### Results: minimum optical phonon frequency, estimated Vickers hardness, Debye temperature and volume per atom of crystals that contain silicon

All 11 crystals that contain silicon in the table were calculated in the unnamed plane-wave code with PBEsol, and the minimum optical phonon frequency, estimated Vickers hardness, Debye temperature and volume per atom given are the resulting values.

```
crystal           min. optical phonon at Γ (cm⁻¹)  estimated Vickers hardness (GPa)  elastic Debye temperature (K)  volume per atom (Å³)
Si7SnC8 (P3m1)                              76.49                              24.5                            954                  11.0
Si3Ge2SnN8 (Pm)                             83.76                              11.6                            596                  11.9
Si13Ge (R3)                                131.18                               9.2                            589                  20.2
Si7Ge (Pmm2)                               102.92                               9.1                            566                  20.3
Si7Ge4C (Cm)                                60.69                               8.6                            489                  18.9
Si5Sn2C (Cmm2)                              72.45                               6.6                            402                  20.2
SiGe3 (P-4m2)                               81.45                               8.0                            398                  22.0
Si2Ge3Sn (Imm2)                             61.21                               7.1                            367                  23.4
Si3Ge3Sn2 (P3m1)                            41.28                               5.7                            327                  24.4
Si3Sn5 (P-43m)                              48.49                               4.8                            274                  28.8
SiSn (R-3m)                                 50.45                               3.1                            236                  26.7
```

The Debye temperature and the estimated Vickers hardness go roughly together in this table, in that a higher Debye temperature usually comes with a higher estimated Vickers hardness. This does not hold for Si5Sn2C and SiGe3. The Debye temperature of Si5Sn2C is higher (402 K against 398 K), but its estimated Vickers hardness of 6.6 GPa is lower than the 8.0 GPa of SiGe3.